**Density, mean nearest-neighbour distance and formation energy of crystals of space group P-3m1**

The density, mean nearest-neighbour distance and formation energy given here for 20 crystals of space group P-3m1 are results of rVV10 calculations carried out with the unnamed code. Values of the mean atomic mass derive from the formula rather than from the calculations.

```
crystal      density (g/cm³)  mean atomic mass (u)  mean nearest-neighbour distance (Å)  formation energy (eV/atom)
ScBN2                    3.4                  20.9                                 1.86                     −0.1708
LiHgB2C2                 6.5                  42.2                                 1.92                     −0.0309
ScBP2                    3.2                  29.4                                 2.27                     −0.4033
Sn2Sb2O5                 6.2                  62.3                                 2.40                     −1.0251
NbPt3S8                  6.5                  77.9                                 2.45                     −0.5439
Sc2CCl2                  3.1                  34.6                                 2.45                     −1.7307
Pt3Se2S4                 8.0                  96.8                                 2.47                     −0.4162
ZrMo2Sn2S10              4.4                  56.1                                 2.54                     −0.7431
TaSn2S6                  5.0                  67.9                                 2.58                     −0.6724
In2Ge2S5                 4.3                  59.5                                 2.58                     −0.5192
MoSn4S10                 4.4                  59.4                                 2.59                     −0.4881
Hf3Se2S4                 6.4                  91.3                                 2.60                     −1.5563
HfSn4S10                 4.6                  64.9                                 2.61                     −0.7359
TaSnSe2S2                6.2                  87.0                                 2.63                     −0.5954
PtTeSe                   9.2                 133.9                                 2.67                     −0.3218
CdGe2Br6                 4.6                  81.9                                 2.85                     −0.9637
Ga2Ge2Te5                6.0                 102.5                                 2.88                     −0.1233
Mn2Pb2Te5                7.1                 129.1                                 2.98                     −0.1561
Ge2Bi2Te5                6.7                 133.5                                 3.03                     −0.1489
Pb2Bi2Te5                7.4                 163.4                                 3.13                     −0.2494
```

The density ranges from 3.1 g/cm³ for Sc2CCl2 to 9.2 g/cm³ for PtTeSe. Where the density is higher, the mean atomic mass is usually higher too.

This does not hold for LiHgB2C2 and CdGe2Br6. The density of LiHgB2C2 is higher, 6.5 g/cm³ against 4.6 g/cm³, while its mean atomic mass is lower, 42.2 u against 81.9 u. A volume per atom of 29.840 Å³ is found for CdGe2Br6, compared with 10.842 Å³ for LiHgB2C2. This difference outweighs the higher mean atomic mass of CdGe2Br6, and so CdGe2Br6 is the less dense of the two. The tendency is likewise not followed by NbPt3S8 when compared with Ga2Ge2Te5. With 6.5 g/cm³ against 6.0 g/cm³, the density of NbPt3S8 is higher, while its mean atomic mass of 77.9 u is lower than the mean atomic mass of 102.5 u found for Ga2Ge2Te5. Although the atoms of Ga2Ge2Te5 are heavier on average than those of NbPt3S8, its density is lower. The atoms of Ga2Ge2Te5 take up more room: 28.560 Å³ per atom, against 19.994 Å³.